We calculate maximum atomic spin moments for 15 crystals that contain sulfur with r2SCAN, running VASP, and list the results below. The structures come from an earlier relaxation with PBE, a different method from the one used here. Unlike the other columns, the mean atomic mass is read off the formula rather than computed.

| crystal | mean atomic mass (u) | max. spin moment of an atom (μB) |
|---|---|---|
| EuS (rock salt) | 92 | 6.52 |
| Cd3CoSe2S2 (Amm2) | 77 | 2.50 |
| RuPbS4 (Cmmm) | 73 | 1.12 |
| MnPbS3 (P6_3mc) | 72 | 3.08 |
| CsFeS2 (Immm) | 63 | 3.29 |
| MnCdS2 (I-42d) | 58 | 4.28 |
| Ca2Ir2SO5 (Cm) | 58 | 0.00 |
| CrAgS2 (R3m) | 56 | 3.05 |
| ZrCrAgS4 (P2/m) | 54 | 3.00 |
| FeCu2SnS4 (I-42m) | 54 | 3.33 |
| RbFe2S3 (Cmcm) | 49 | 2.27 |
| MnGeS2 (C2/m) | 48 | 4.36 |
| MnZn4S5 (P3m1) | 48 | 4.40 |
| CoCu2SiS4 (I-42m) | 43 | 2.35 |
| Mn3S4 (Fd-3m) | 42 | 4.27 |

In this table the mean atomic mass and the maximum atomic spin moment show no clear relation.

Whether each of these crystals can actually be made does not follow from the calculations, and some are known only on paper.